## Poisson's ratio and Young's modulus of crystals of space group P2, calculated values

Here are the Poisson's ratio and Young's modulus of 14 crystals of space group P2. None of these values is taken from experiment: each comes from my own PET-OMAD-S calculation in UPET 0.3.1.

```
crystal      Poisson's ratio  Young's modulus (GPa)
LiAlW2O8               0.304                 166.59
TaAl2PO8               0.295                 290.83
YScTa2O8               0.335                 122.89
ZrTaNbSi6              0.214                 262.81
AgAu2PdSn16            0.416                  30.03
ZrTaWSi6               0.217                 286.90
Ta3Mo3C4N2             0.237                 502.49
Zr3WSi5Ge3             0.219                 230.60
TaVAl2O8               0.326                 225.12
TaAl2SbO8              0.283                 268.60
TiVWSi6                0.205                 309.43
MgZnW2O8               0.329                 150.99
Ta3Mo3C5N              0.247                 463.60
In7Cu2Ag2Au            0.437                  27.12
```

Crystals with a higher Young's modulus mostly have a lower Poisson's ratio. I note an exception in TaAl2PO8 and Zr3WSi5Ge3: TaAl2PO8 has the higher Young's modulus (290.83 GPa, against 230.60 GPa for Zr3WSi5Ge3), while its Poisson's ratio of 0.295 is higher than the 0.219 of Zr3WSi5Ge3.

The same happens for Ta3Mo3C5N and ZrTaNbSi6. Of the two, Ta3Mo3C5N has the higher Young's modulus (463.60 GPa, compared with 262.81 GPa for ZrTaNbSi6), and still its Poisson's ratio, 0.247, is higher than the 0.214 I get for ZrTaNbSi6. I find the highest Poisson's ratio for In7Cu2Ag2Au (0.437) and the lowest for TiVWSi6 (0.205).